# Computed maximum atomic spin moments of crystals of the Cu3Au type

Calculated here with r2SCAN in GPAW 26.7.0: maximum atomic spin moments of 10 crystals of the Cu3Au type, one row per crystal. No relaxation was part of these runs. The structures had already been relaxed with PBEsol. The mean atomic mass follows from the formula alone and is not an output of the runs.

| crystal | mean atomic mass (u) | max. spin moment of an atom (μB) |
|---|---|---|
| Fe3Si | 49 | 2.5 |
| MnNi3 | 58 | 3.4 |
| FeNi3 | 58 | 3.1 |
| GaFe3 | 59 | 2.5 |
| FeCu3 | 62 | 2.9 |
| Fe3Ag | 69 | 2.9 |
| TaFe3 | 87 | 2.0 |
| Co3Ir | 92 | 2.0 |
| VPd3 | 93 | 1.6 |
| CoPt3 | 161 | 2.2 |

Of all entries, MnNi3 comes out with the largest maximum atomic spin moment (3.4 μB) and VPd3 with the smallest maximum atomic spin moment (1.6 μB). Crystals with a larger maximum atomic spin moment tend to have a lower mean atomic mass, though not in every case. Not every pair follows the tendency. The maximum atomic spin moment of FeCu3 is larger than that of Fe3Si (2.9 μB versus 2.5 μB), while its mean atomic mass of 62 u is higher than the 49 u of Fe3Si.